## Ionisation energy and band gap of films with (001) faces

The ionisation energy and band gap of 9 films with (001) faces were calculated with LDA, using GPAW 26.7.0, and are given in the table. Geometries come from an earlier relaxation with r2SCAN.

| crystal | crystal structure | film | ionisation energy (eV) | band gap (eV) |
|---|---|---|---|---|
| BaTeO3(001) | P2_1/m | 6.8 Å | 5.4 | 3.66 |
| MgHf2O5(001) | Cmcm | 10.4 Å | 5.7 | 3.58 |
| AlN(001) | rock salt | 18.2 Å | 5.0 | 3.45 |
| MgS(001) | rock salt | 15.5 Å | 5.8 | 2.59 |
| TiO2(001) | Pbcn | 9.8 Å | 7.3 | 2.46 |
| MgC2(001) | I4/mmm | 16.9 Å | 7.0 | 1.87 |
| SnO2(001) | Fd-3m | 4.5 Å | 6.5 | 1.34 |
| Pb3TeSe2(001) | Immm | 13.2 Å | 4.9 | 0.81 |
| AgCl(001) | rock salt | 16.6 Å | 5.8 | 0.72 |

Ionisation energy and band gap are not clearly related here. Of all entries, TiO2(001) has the highest ionisation energy, 7.3 eV, and Pb3TeSe2(001) the lowest ionisation energy, 4.9 eV.